**Calculated bulk modulus and elastic constant C13 of crystals of three elements**

For 13 crystals of three elements, we calculated the bulk modulus and elastic constant C13 with PET-OMat-S+D3(BJ), using UPET 0.3.1. The results are collected in the table below.

| crystal | structure | bulk modulus (GPa) | C13 (GPa) |
|---|---|---|---|
| Hf3Si3N8 | P-6 | 143 | 81.1 |
| Si3GeC4 | P3m1 | 208 | 53.7 |
| AlInAs2 | P-4m2 | 63 | 49.5 |
| Zn7Se2S5 | R3m | 72 | 41.6 |
| CaMg2Se3 | P-3m1 | 62 | 33.7 |
| Bi2TeSe | P3m1 | 42 | 32.8 |
| BiSbSe3 | R3m | 39 | 26.3 |
| InBiS3 | R3m | 40 | 21.4 |
| Si2SeS3 | P-3m1 | 42 | 17.1 |
| GaInSe3 | R3m | 38 | 16.5 |
| GeSeS | P6_3mc | 38 | 15.4 |
| ZrHf3Se8 | P-3m1 | 40 | 12.6 |
| ZrSeS | P-3m1 | 39 | 12.5 |

- The elastic constant C13 ranges from 12.5 GPa for ZrSeS to 81.1 GPa for Hf3Si3N8.
- A higher bulk modulus is mostly accompanied by a higher elastic constant C13 in this set, though not in every case.
- Compared with BiSbSe3, Si2SeS3 has a higher bulk modulus (42 GPa versus 39 GPa) but an elastic constant C13 that is lower (17.1 GPa versus 26.3 GPa), contrary to the general tendency.
- ZrHf3Se8 and GaInSe3 also depart from the trend. Although ZrHf3Se8 has the higher bulk modulus of the two, 40 GPa compared with 38 GPa, its elastic constant C13 is lower, 12.6 GPa against 16.5 GPa.